**Table of density and effective hole mass for crystals that contain indium**

The following table holds calculated values of the density and effective hole mass for 14 crystals that contain indium. The calculations were done with HSE06 in VASP 6.6.1.

| crystal | structure | density (g/cm³) | hole mass (mₑ) |
|---|---|---|---|
| MgZrInIr | F-43m | 9.859 | 0.52 |
| GaInAg2O4 | P2/m | 7.182 | 0.71 |
| In6AsN5 | P31m | 6.743 | 0.15 |
| InBN2 | R3m | 6.112 | 0.44 |
| AlIn6Sb7 | R3 | 5.448 | 0.08 |
| In3As2P | I-4m2 | 5.292 | 0.10 |
| InAlSb2 | P3m1 | 4.992 | 0.15 |
| CaInAsO | P6_3mc | 4.764 | 0.24 |
| ZnIn2Se2S2 | Cmm2 | 4.735 | 0.41 |
| InP | wurtzite | 4.719 | 0.23 |
| In2BP3 | Imm2 | 4.601 | 0.22 |
| ZnInCdCuS4 | I-4 | 4.584 | 0.57 |
| ZnIn2S4 | P-42m | 4.134 | 0.52 |
| NaInSe2 | I-42d | 3.992 | 0.58 |

Within this table, the density gives no clear indication of the effective hole mass. The density is almost equal for In2BP3 (4.601 g/cm³) and ZnInCdCuS4 (4.584 g/cm³), whereas the effective hole mass differs clearly, at 0.22 mₑ against 0.57 mₑ. The mean effective hole mass is 0.16 mₑ among the 3 crystals that contain arsenic and 0.40 mₑ among the others. The effective hole mass is largest for GaInAg2O4 (0.71 mₑ) and smallest for AlIn6Sb7 (0.08 mₑ).